The table lists the surface energy and work function of 19 films that contain tungsten, calculated with r2SCAN in VASP.

```
crystal,crystal structure,film,surface energy (J/m²),work function (eV)
Ta3WMo2(101),P4/mmm,12.1 Å,3.4,3.83
TaW(100),Cmmm,8.0 Å,3.6,3.97
Ta5W4Mo(101),P4/mmm,12.6 Å,3.6,4.00
Cs2WCl6(110),Fm-3m,3.6 Å,0.2,4.01
W4Mo3(001),I4/mmm,11.0 Å,4.3,4.09
WMo5(100),C2/m,15.4 Å,3.1,4.09
TiCu2AgW(110),I4mm,3.8 Å,1.8,4.12
WMo2Si6(001),C222,13.2 Å,2.1,4.14
WSi2(0001),P6_222,11.0 Å,2.0,4.22
W6Mo(100),C2/m,9.0 Å,3.7,4.26
W2B(101),I4/mcm,9.0 Å,3.5,4.34
WMoC2(11-20),P-6m2,7.2 Å,3.7,4.48
Ta2WMoSi8(010),Cmm2,4.0 Å,2.3,4.50
TaWO4(010),Cmmm,10.6 Å,1.7,4.55
TaW6(10-10),R-3,6.8 Å,3.7,4.56
WP2(100),C2/m,11.1 Å,1.6,4.77
Ta2NbW5(100),I4/mmm,6.8 Å,3.3,4.80
W3Mo2(010),Fmmm,6.7 Å,3.4,4.85
AuW(110),CsCl type,18.1 Å,-0.7,5.05
```

The surface energy says little about the work function in this set of crystals. Of all entries, W4Mo3(001) has the highest surface energy (4.3 J/m²) and AuW(110) the lowest surface energy (-0.7 J/m²).